**Exercise: substitution energy and change in volume per atom for a set of fluorine-doped crystals that contain oxygen**

Consider the following 11 fluorine-doped crystals that contain oxygen. Their substitution energy and change in volume per atom were calculated using SevenNet at the SevenNet-0 level, and the results are given in the table.

| crystal | crystal structure | defect | substitution energy (eV) | change in volume (%) |
|---|---|---|---|---|
| MgSb2O6 | P4_2/mnm | F-doped, cell of 36 atoms | -0.4 | 1.66 |
| ZnBe3O4 | Amm2 | F-doped, cell of 32 atoms | 1.0 | 2.48 |
| GeO2 | P4_12_12 | F-doped, cell of 24 atoms | 0.6 | 2.76 |
| BaSrTi2O6 | I4mm | F-doped, cell of 30 atoms | -0.6 | -0.78 |
| ZrTi2Pb3O9 | P4mm | F-doped, cell of 30 atoms | -0.6 | -2.11 |
| InGaZnO4 | R3m | F-doped, cell of 28 atoms | -0.1 | 2.19 |
| SrTiO3 | I4/mcm | F-doped, cell of 40 atoms | -0.6 | 0.68 |
| Nb4O5 | P4_2/nmc | F-doped, cell of 36 atoms | 0.0 | 0.77 |
| Na2SO4 | Fddd | F-doped, cell of 28 atoms | 0.5 | 2.80 |
| KNbO3 | P4mm | F-doped, cell of 40 atoms | -1.0 | 0.19 |
| MgZnO2 | R-3m | F-doped, cell of 28 atoms | 1.1 | 2.67 |

The substitution energy is highest for F-doped MgZnO2 (1.1 eV) and lowest for F-doped KNbO3 (-1.0 eV). Crystals with a larger change in volume per atom tend, on the whole, to have a higher substitution energy as well. Compare F-doped Na2SO4 with F-doped ZnBe3O4. The change in volume per atom of F-doped Na2SO4 is larger (2.80 % against 2.48 %), while its substitution energy is lower (0.5 eV against 1.0 eV). The 3 crystals that contain zinc have a mean substitution energy of 0.7 eV, while the others average -0.3 eV.

Defect energies here refer to neutral defects, with atoms exchanged with the pure elements.